This table holds calculated minimum direct gap and volume per atom of 9 crystals of space group R3. Method: PBE, program: GPAW. Some of these crystals exist only on paper. Calculations like these do not tell whether all of them can be made.

| crystal | minimum direct gap (eV) | volume per atom (Å³) |
|---|---|---|
| LuY3O6 | 4.5 | 14.5 |
| MgZr2ZnO6 | 4.3 | 11.8 |
| Al3BiO6 | 2.8 | 10.4 |
| SrAl2SnO6 | 2.2 | 11.1 |
| LaYCr2O6 | 1.5 | 11.6 |
| NaLiNbPS6 | 1.0 | 24.4 |
| Si3C | 0.8 | 15.0 |
| Al2Te3 | 0.6 | 32.7 |
| Cu6Hg3As4S12 | 0.3 | 21.3 |

The volume per atom and the minimum direct gap tend to move in opposite directions: a larger volume per atom mostly comes with a smaller minimum direct gap. Compare LuY3O6 and SrAl2SnO6: the volume per atom is larger for LuY3O6 (14.5 Å³, against 11.1 Å³), but the minimum direct gap is larger (4.5 eV, against 2.2 eV). With almost equal volume per atom (11.8 Å³ and 11.6 Å³), MgZr2ZnO6 and LaYCr2O6 still differ in minimum direct gap, at 4.3 eV and 1.5 eV. Minimum direct gap ranges from 0.3 eV for Cu6Hg3As4S12 to 4.5 eV for LuY3O6. 5 crystals here contain oxygen. Their minimum direct gap averages 3.1 eV, against 0.7 eV for the others.